### Results for crystals that contain lithium: density of states near the Fermi level, elastic constant C12, elastic constant C44 and Grüneisen parameter

For 8 crystals that contain lithium, the density of states near the Fermi level, elastic constant C12, elastic constant C44 and Grüneisen parameter were calculated with PBEsol in VASP. The results follow.

```
crystal  structure  DOS within 0.2 eV of the Fermi level (states/eV per atom)  C12 (GPa)  C44 (GPa)  Grüneisen parameter at 300 K
LiHfPd2    Heusler                                                      0.603     132.09         37                         1.519
LiNi2P2     I4/mmm                                                      0.500      63.05         44                         1.612
NaLi3        Fm-3m                                                      0.466      11.48          9                         0.974
LiGa2Ir    Heusler                                                      0.386     130.72         89                         1.914
LiIn2Ir    Heusler                                                      0.363     106.35         77                         2.040
Li2MgTl    Heusler                                                      0.305      25.93         39                         1.597
Li2PtSb      F-43m                                                      0.298      81.85         63                         1.883
LiCu2Ge    Heusler                                                      0.231      93.93         90                         2.114
```

A higher elastic constant C44 generally goes with a larger Grüneisen parameter. The trend does not hold for LiGa2Ir against LiIn2Ir. Although LiGa2Ir has a higher elastic constant C44, 89 GPa compared with 77 GPa, its Grüneisen parameter of 1.914 is smaller than the 2.040 of LiIn2Ir. No crystal in the table exceeds the Grüneisen parameter of LiCu2Ge, which is 2.114. None falls below that of NaLi3, which is 0.974.